## Crystals of space group P4/nmm: calculated shear modulus and basal-plane lattice thermal conductivity at 300 K

The entries of the following table give the shear modulus and basal-plane lattice thermal conductivity at 300 K of 9 crystals of space group P4/nmm, as computed with PBEsol in GPAW.

| crystal | shear modulus (GPa) | basal-plane lattice thermal conductivity at 300 K (W/(m K)) |
|---|---|---|
| CaClF | 30 | 4.0 |
| KCdP | 20 | 3.4 |
| CsCdP | 16 | 3.1 |
| CsLiSe | 13 | 1.6 |
| RbLiSe | 14 | 2.4 |
| CsLiTe | 10 | 1.4 |
| NaLiTe | 15 | 2.5 |
| CsKS | 8 | 0.8 |
| KNaTe | 10 | 1.6 |

In these crystals, a higher shear modulus generally goes along with a higher basal-plane lattice thermal conductivity at 300 K. The 4 crystals that contain caesium have a mean shear modulus of 12 GPa, while the mean for the remaining crystals is 18 GPa. The shear modulus ranges from 8 GPa for CsKS to 30 GPa for CaClF.